The elastic constant C13 and mean nearest-neighbour distance given here for 8 crystals that contain oxygen were obtained by calculation, with HSE06 as the method and VASP as the code.

```
crystal            C13 (GPa)  mean nearest-neighbour distance (Å)
SnO2 (I-42d)            14.4                                 1.93
Sc2CuAgO4 (P-6m2)       87.1                                 2.00
GaBiSeO6 (P312)         96.2                                 1.88
CuScO2 (R-3m)           97.4                                 1.91
Bi2O3 (P-3m1)          100.3                                 2.36
SiGeSn2O8 (I-4m2)      153.0                                 1.75
Hf2SiGeO8 (I-4m2)      154.2                                 1.75
ZrSiO4 (I4_1/amd)      155.9                                 1.71
```

Across the table, crystals with a larger mean nearest-neighbour distance mostly have a lower elastic constant C13, although the link is not strict. One exception is Bi2O3 compared with SnO2. Although the mean nearest-neighbour distance of Bi2O3 is larger, at 2.36 Å against 1.93 Å, its elastic constant C13 of 100.3 GPa is higher than the 14.4 GPa of SnO2.